The table below lists the mean nearest-neighbour distance, formation energy and density of states near the Fermi level of 10 crystals that contain antimony, all calculated with PBEsol in VASP.

```json
[
  {"crystal": "Bi3Sb2Te5", "structure": "R-3m", "mean nearest-neighbour distance (Å)": 3.1570, "formation energy (eV/atom)": -0.0523, "DOS within 0.2 eV of the Fermi level (states/eV per atom)": 0.56},
  {"crystal": "Au3SnSb", "structure": "P2/m", "mean nearest-neighbour distance (Å)": 2.7743, "formation energy (eV/atom)": -0.0519, "DOS within 0.2 eV of the Fermi level (states/eV per atom)": 0.34},
  {"crystal": "AlSb", "structure": "Cmcm", "mean nearest-neighbour distance (Å)": 2.8016, "formation energy (eV/atom)": 0.0071, "DOS within 0.2 eV of the Fermi level (states/eV per atom)": 0.32},
  {"crystal": "GaIn3Sb3N", "structure": "Amm2", "mean nearest-neighbour distance (Å)": 2.4069, "formation energy (eV/atom)": 0.0931, "DOS within 0.2 eV of the Fermi level (states/eV per atom)": 0.26},
  {"crystal": "In2Ni3Ag3Sb2", "structure": "Pmm2", "mean nearest-neighbour distance (Å)": 2.5914, "formation energy (eV/atom)": 0.0331, "DOS within 0.2 eV of the Fermi level (states/eV per atom)": 0.39},
  {"crystal": "Al2SbAsP2", "structure": "P3m1", "mean nearest-neighbour distance (Å)": 2.4402, "formation energy (eV/atom)": -0.1598, "DOS within 0.2 eV of the Fermi level (states/eV per atom)": 0.28},
  {"crystal": "Pb3SbP", "structure": "Pmm2", "mean nearest-neighbour distance (Å)": 2.9274, "formation energy (eV/atom)": 0.1935, "DOS within 0.2 eV of the Fermi level (states/eV per atom)": 0.33},
  {"crystal": "In3Sb2As", "structure": "P-3m1", "mean nearest-neighbour distance (Å)": 2.9156, "formation energy (eV/atom)": -0.0143, "DOS within 0.2 eV of the Fermi level (states/eV per atom)": 0.55},
  {"crystal": "AuPdBi4Sb4", "structure": "C222", "mean nearest-neighbour distance (Å)": 2.8528, "formation energy (eV/atom)": -0.0256, "DOS within 0.2 eV of the Fermi level (states/eV per atom)": 0.54},
  {"crystal": "GaAlSb2", "structure": "R-3m", "mean nearest-neighbour distance (Å)": 2.8440, "formation energy (eV/atom)": 0.0270, "DOS within 0.2 eV of the Fermi level (states/eV per atom)": 0.54}
]
```

- There is a general tendency for the mean nearest-neighbour distance to be larger in crystals whose density of states near the Fermi level is higher.
- Counterexample: GaAlSb2, density of states near the Fermi level 0.54 states/eV per atom, mean nearest-neighbour distance 2.8440 Å, against Pb3SbP, density of states near the Fermi level 0.33 states/eV per atom, mean nearest-neighbour distance 2.9274 Å. The density of states near the Fermi level is higher for GaAlSb2, the mean nearest-neighbour distance smaller.
- A further exception is In2Ni3Ag3Sb2 compared with AlSb. Its density of states near the Fermi level is higher, 0.39 states/eV per atom against 0.32 states/eV per atom, but its mean nearest-neighbour distance of 2.5914 Å is smaller than the 2.8016 Å of AlSb.
- Of all entries, Bi3Sb2Te5 has the highest density of states near the Fermi level at 0.56 states/eV per atom, and GaIn3Sb3N has the lowest density of states near the Fermi level at 0.26 states/eV per atom.